# Ionisation energy, mean nearest-neighbour distance, energy above the bulk and layer spacing across sheets that contain molybdenum

r2SCAN+rVV10 calculations in the unnamed code gave the ionisation energy, mean nearest-neighbour distance, energy above the bulk and layer spacing listed here for 9 sheets that contain molybdenum.

```
crystal	form	ionisation energy (eV)	mean nearest-neighbour distance (Å)	energy above the bulk (J/m²)	layer spacing (Å)
MoSeS	2 layers	5.5	2.441	0.36	6.4327
MoTe2	2 layers	5.0	2.720	0.38	7.0986
MoS2	3 layers	5.6	2.403	0.38	6.2106
MoSe2	2 layers	5.4	2.527	0.38	6.5659
WMoSe4	2 layers	5.3	2.526	0.38	6.5759
MoO3	2 layers	8.9	1.755	0.42	6.9311
ZnMoO4	2 layers	8.0	1.829	0.44	6.1682
WMoO6	2 layers	9.2	1.767	0.45	6.9782
CoMoTeO6	2 layers	6.5	1.848	0.56	8.7646
```

Ionisation energy and mean nearest-neighbour distance mostly run opposite: a higher ionisation energy usually comes with a smaller mean nearest-neighbour distance. Compare MoSe2 and WMoSe4: the ionisation energy of MoSe2 is higher (5.4 eV against 5.3 eV), but its mean nearest-neighbour distance is larger (2.527 Å against 2.526 Å).

The ionisation energy averages 8.2 eV among the 4 crystals that contain oxygen and 5.4 eV among the rest. The highest ionisation energy belongs to WMoO6 at 9.2 eV, the lowest ionisation energy to MoTe2 at 5.0 eV.